This table gathers calculated minimum direct gap, density and volume per atom for 16 crystals that contain lanthanum. The calculations were done in Quantum ESPRESSO 7.5 with WC. We list the mean atomic mass for reference. It is worked out from the formula, not from the calculations.

| crystal | minimum direct gap (eV) | mean atomic mass (u) | density (g/cm³) | volume per atom (Å³) |
|---|---|---|---|---|
| LaAlP2 (P3m1) | 0.86 | 57.0 | 3.49 | 27.115 |
| La2O3 (P6/mmm) | 1.97 | 65.2 | 4.81 | 22.498 |
| LaNbO4 (P-4m2) | 2.03 | 49.3 | 6.60 | 12.409 |
| LaAgNCl (R3m) | 2.25 | 74.1 | 6.21 | 19.795 |
| NaLaZr2O6 (P4/mmm) | 3.27 | 44.0 | 5.30 | 13.794 |
| LaYAl2O6 (I-42m) | 3.61 | 37.8 | 5.98 | 10.488 |
| NaLaHf2O6 (P4/mmm) | 3.77 | 61.5 | 7.52 | 13.586 |
| LaScO3 (P3m1) | 3.79 | 46.4 | 5.68 | 13.552 |
| K2LaAgCl6 (Fm-3m) | 3.79 | 53.8 | 2.85 | 31.299 |
| Cs2LaAgCl6 (Fm-3m) | 3.80 | 72.5 | 3.78 | 31.865 |
| LaScAl2O6 (R32) | 3.86 | 33.4 | 5.40 | 10.260 |
| La2O3 (P-3m1) | 3.88 | 65.2 | 6.74 | 16.047 |
| La2AlInO6 (R-3) | 4.27 | 51.6 | 6.93 | 12.356 |
| LaYO3 (P3m1) | 4.34 | 55.2 | 6.25 | 14.652 |
| LaYAl2O6 (R32) | 4.58 | 37.8 | 5.96 | 10.530 |
| LaScF6 (P-3m1) | 5.39 | 37.2 | 4.21 | 14.675 |

The volume per atom and the mean atomic mass mostly rise together here. The tendency does not hold everywhere. Compare LaScF6 and La2AlInO6: the volume per atom is 14.675 Å³ for LaScF6 and 12.356 Å³ for La2AlInO6, while the mean atomic mass is 37.2 u for LaScF6 and 51.6 u for La2AlInO6, so the mean atomic mass of LaScF6 is lower. K2LaAgCl6 and La2O3 (P-3m1) are another exception: K2LaAgCl6 has the larger volume per atom (31.299 Å³ against 16.047 Å³), yet its mean atomic mass is lower, at 53.8 u compared with 65.2 u. K2LaAgCl6 and Cs2LaAgCl6 have nearly the same volume per atom (31.299 Å³ and 31.865 Å³) but clearly different mean atomic masses: 53.8 u and 72.5 u.